The table below lists 6 films with (10-11) faces that contain tellurium with their mean nearest-neighbour distance and surface energy. All values were calculated with PET-OMAD-S in UPET.

| crystal | crystal structure | film | mean nearest-neighbour distance (Å) | surface energy (J/m²) |
|---|---|---|---|---|
| Pt3Te4(10-11) | R-3m | 10.3 Å | 2.6176 | 0.90 |
| SnSb2Te2S2(10-11) | R-3m | 3.5 Å | 2.6591 | 0.41 |
| GeSb2Te2Se2(10-11) | R-3m | 11.0 Å | 2.7272 | 0.26 |
| GeSb2Te4(10-11) | R-3m | 11.0 Å | 2.8444 | 0.34 |
| In4Te3(10-11) | R-3m | 11.1 Å | 2.9658 | 0.35 |
| Te(10-11) | P3_121 | 9.5 Å | 2.9948 | 0.10 |

The highest surface energy in the table belongs to Pt3Te4(10-11), with 0.90 J/m², and the lowest to Te(10-11), with 0.10 J/m². Crystals with a higher surface energy mostly have a smaller mean nearest-neighbour distance. This does not hold for In4Te3(10-11) and GeSb2Te2Se2(10-11). The surface energy of In4Te3(10-11) is higher (0.35 J/m² against 0.26 J/m²), but its mean nearest-neighbour distance of 2.9658 Å is larger than the 2.7272 Å of GeSb2Te2Se2(10-11).